# Minimum direct gaps, calculated for crystals that contain carbon

The table lists the minimum direct gaps of 9 crystals that contain carbon, calculated with revPBE in GPAW. The geometries used were relaxed with PBE in advance. The mean atomic mass is not a calculated result but follows from the formula.

```json
[
  {"crystal": "TiC", "structure": "zinc blende", "mean atomic mass (u)": 29.9, "minimum direct gap (eV)": 0.5},
  {"crystal": "TiCO4", "structure": "Pmn2_1", "mean atomic mass (u)": 20.6, "minimum direct gap (eV)": 0.8},
  {"crystal": "TiZnCS", "structure": "R3m", "mean atomic mass (u)": 39.3, "minimum direct gap (eV)": 1.1},
  {"crystal": "ZrSiC2", "structure": "P3m1", "mean atomic mass (u)": 35.8, "minimum direct gap (eV)": 1.2},
  {"crystal": "SiCO4", "structure": "Cmmm", "mean atomic mass (u)": 17.3, "minimum direct gap (eV)": 1.8},
  {"crystal": "Si5SnC6", "structure": "P3m1", "mean atomic mass (u)": 27.6, "minimum direct gap (eV)": 2.5},
  {"crystal": "GeC", "structure": "wurtzite", "mean atomic mass (u)": 42.3, "minimum direct gap (eV)": 2.8},
  {"crystal": "SiC", "structure": "wurtzite", "mean atomic mass (u)": 20.0, "minimum direct gap (eV)": 4.0},
  {"crystal": "ZnCO3", "structure": "R-3c", "mean atomic mass (u)": 25.1, "minimum direct gap (eV)": 4.6}
]
```

The minimum direct gap does not follow the mean atomic mass in any clear way here. ZnCO3 has the largest minimum direct gap (4.6 eV), while TiC has the smallest minimum direct gap (0.5 eV). The 3 crystals that contain titanium have a mean minimum direct gap of 0.8 eV, against 2.8 eV for the others.